**Films with (100) faces: mean nearest-neighbour distance and density of states near the Fermi level**

Below are 7 films with (100) faces. For each one, the table shows the mean nearest-neighbour distance and density of states near the Fermi level that come out of our PBE calculations in Quantum ESPRESSO.

| crystal | crystal structure | film | mean nearest-neighbour distance (Å) | DOS within 0.2 eV of the Fermi level (states/eV per atom) |
|---|---|---|---|---|
| TiGe2(100) | Fddd | 6.3 Å | 2.567 | 0.91 |
| NbPd2MoSi2(100) | Pmn2_1 | 3.7 Å | 2.446 | 0.71 |
| CaCu2Si2(100) | I4/mmm | 4.1 Å | 2.460 | 0.58 |
| WP2(100) | C2/m | 11.2 Å | 2.422 | 0.46 |
| Y2AlGe2Sn(100) | C2/m | 15.6 Å | 2.863 | 0.46 |
| Nb2CN(100) | C2/m | 6.7 Å | 2.145 | 0.45 |
| Sr2TiNbO6(100) | I4/m | 8.5 Å | 2.051 | 0.34 |

The table shows a clear tendency. Crystals whose mean nearest-neighbour distance is larger mostly have a density of states near the Fermi level that is higher too. Y2AlGe2Sn(100) breaks this: its mean nearest-neighbour distance is 2.863 Å against 2.446 Å for NbPd2MoSi2(100), so it has the larger mean nearest-neighbour distance, yet its density of states near the Fermi level of 0.46 states/eV per atom is lower than the 0.71 states/eV per atom of NbPd2MoSi2(100). TiGe2(100) has the highest density of states near the Fermi level in the table, 0.91 states/eV per atom, and Sr2TiNbO6(100) has the lowest, 0.34 states/eV per atom. NbPd2MoSi2(100) and WP2(100) have almost the same mean nearest-neighbour distance, 2.446 Å and 2.422 Å, but their density of states near the Fermi level differs clearly: 0.71 states/eV per atom against 0.46 states/eV per atom.